The following table gives calculated values for the lattice parameter c and minimum optical phonon frequency of 9 crystals of the WC type. All values come from AM05 calculations performed in SIESTA.

| crystal | c (Å) | min. optical phonon at Γ (cm⁻¹) |
|---|---|---|
| SrLa | 6.45 | 54.2 |
| TiAl | 4.62 | 185.1 |
| WGe | 3.63 | 214.4 |
| WSi | 3.52 | 331.2 |
| WN | 2.88 | 482.7 |
| NbN | 2.86 | 528.8 |
| TaN | 2.87 | 535.4 |
| VN | 2.63 | 582.3 |
| WC | 2.83 | 601.4 |

The extremes of the lattice parameter c in this set are SrLa, at 6.45 Å, and VN, at 2.63 Å, the former being the largest and the latter the smallest. A larger lattice parameter c is usually accompanied by a lower minimum optical phonon frequency in this table. Not every crystal fits. TaN has a larger lattice parameter c than NbN (2.87 Å against 2.86 Å), but a higher minimum optical phonon frequency (535.4 cm⁻¹ against 528.8 cm⁻¹). For the 4 crystals that contain nitrogen, the lattice parameter c averages 2.81 Å. The other crystals have a mean value of 4.21 Å.